### Calculated maximum atomic spin moment and density of states near the Fermi level for point defects in crystals that contain cobalt

Below you will find maximum atomic spin moment and density of states near the Fermi level of 9 point defects in crystals that contain cobalt. The numbers come from r2SCAN calculations run in VASP 6.6.1. The geometries were taken as relaxed with PBE, a different method from the one used for these results.

| crystal | crystal structure | defect | max. spin moment of an atom (μB) | DOS within 0.4 eV of the Fermi level (states/eV per atom) |
|---|---|---|---|---|
| Mn2Co3Ni3 | P-4m2 | 16.7% Cu | 3.62 | 0.72 |
| Fe3Co2Ni | Cmmm | Co vacancy, cell of 23 atoms | 3.10 | 0.66 |
| Co2SiO4 | spinel | Co vacancy, cell of 27 atoms | 2.90 | 0.34 |
| Co | hcp | 6.25% Fe, −3% biaxial strain in the (0001) plane | 2.81 | 0.85 |
| CoRh | R-3m | Co-on-Rh antisite, cell of 32 atoms | 2.15 | 1.02 |
| Co3Ni2Pt2 | I4/mmm | 25% Ag | 2.07 | 0.98 |
| Co2Ir | Immm | Co vacancy, +4.5% biaxial strain in the (010) plane, cell of 23 atoms | 2.06 | 1.12 |
| CoSi2 | fluorite | Co-on-Si antisite, cell of 24 atoms | 1.68 | 0.37 |
| CaCo2As2 | I4/mmm | Ca vacancy, cell of 24 atoms | 0.77 | 0.55 |

There is no obvious pattern connecting maximum atomic spin moment with density of states near the Fermi level in the table. The density of states near the Fermi level is highest for the Co vacancy in Co2Ir, at 1.12 states/eV per atom, and lowest for the Co vacancy in Co2SiO4, at 0.34 states/eV per atom.